Results for magnesium vacancies in crystals that contain oxygen: maximum shift of a host atom, defect formation energy and outward shift of the neighbours

We have now completed r2SCAN calculations in the unnamed plane-wave code for 11 magnesium vacancies in crystals that contain oxygen, and the table below gives the resulting maximum shift of a host atom, defect formation energy and outward shift of the neighbours for each of them.

| crystal | crystal structure | defect | max. shift of a host atom (Å) | defect formation energy (eV) | mean outward shift of neighbours (Å) |
|---|---|---|---|---|---|
| Mg2BiO4 | spinel | Mg vacancy, cell of 27 atoms | 0.32 | 7.0 | 0.22 |
| Mg2BiSb3O12 | Cmm2 | Mg vacancy (site 1 of 2), cell of 35 atoms | 0.10 | 10.7 | 0.05 |
| MgO | wurtzite | Mg vacancy, cell of 47 atoms | 0.24 | 3.7 | 0.22 |
| Sr2MgWO6 | I4/m | Mg vacancy, cell of 39 atoms | 0.12 | 10.0 | 0.06 |
| Mg2ZnO3 | P-3m1 | Mg vacancy (site 1 of 3), cell of 47 atoms | 0.11 | 8.9 | 0.11 |
| MgZnCdO3 | P3m1 | Mg vacancy (site 1 of 2), cell of 35 atoms | 0.45 | 8.6 | 0.41 |
| MgIn2O4 | spinel | Mg vacancy, cell of 27 atoms | 0.19 | 9.5 | 0.18 |
| Mg2TiGeO6 | R3 | Mg vacancy (site 2 of 2), cell of 39 atoms | 0.12 | 9.7 | 0.11 |
| MgSiO3 | R3c | Mg vacancy, cell of 39 atoms | 0.17 | 8.9 | 0.09 |
| Mg2HfGeO6 | R3 | Mg vacancy (site 2 of 2), cell of 39 atoms | 0.29 | 9.5 | 0.11 |
| MgZnO2 | P3m1 | Mg vacancy (site 1 of 3), cell of 47 atoms | 0.16 | 8.3 | 0.14 |

Looking across the table, the outward shift of the neighbours and the defect formation energy mostly move in opposite directions, so that a larger outward shift of the neighbours usually comes with a lower defect formation energy. This tendency does not hold everywhere. The Mg vacancy in MgIn2O4 has a larger outward shift of the neighbours than the Mg vacancy in Mg2ZnO3 (0.18 Å against 0.11 Å), yet its defect formation energy of 9.5 eV is higher than the 8.9 eV of the Mg vacancy in Mg2ZnO3. The defect energies are for neutral defects, taking the pure elements as the reservoir for the atoms that are added or removed.